For 9 crystals that contain oxygen, the table reports the mean nearest-neighbour distance, formation energy, electronic permittivity and bulk modulus, computed at the PBEsol level in VASP 6.6.1.

```
crystal     structure  mean nearest-neighbour distance (Å)  formation energy (eV/atom)  electronic relative permittivity  bulk modulus (GPa)
K3NaTeSeO6         P3                                2.082                     -1.5315                               2.9                  28
BPS3O              P1                                1.722                     -0.7492                               5.6                  44
Sc2SiSnO7          Cm                                1.823                     -2.8583                               3.8                 123
CaZn3O4          R-3m                                2.181                     -1.7622                               5.0                 163
ScBO3            R-3c                                1.531                     -3.1100                               4.0                 172
BaHf2SnO6      P4/mmm                                2.226                     -3.0065                               5.8                 177
BaSrTaAlO6      F-43m                                2.112                     -3.1749                               4.6                 180
SnSiO3            R3m                                1.933                     -1.9131                               6.9                 180
BaZrAl2O6      P4/mmm                                1.998                     -2.9962                               5.6                 201
```

As a tendency, the bulk modulus is lower for crystals whose formation energy is higher. SnSiO3 and ScBO3 run against the tendency: with a formation energy of -1.9131 eV/atom against -3.1100 eV/atom, SnSiO3 has the higher formation energy, whereas its bulk modulus, 180 GPa against 172 GPa, is higher. The 3 crystals that contain barium have a mean formation energy of -3.0592 eV/atom, compared with -1.9874 eV/atom for the others.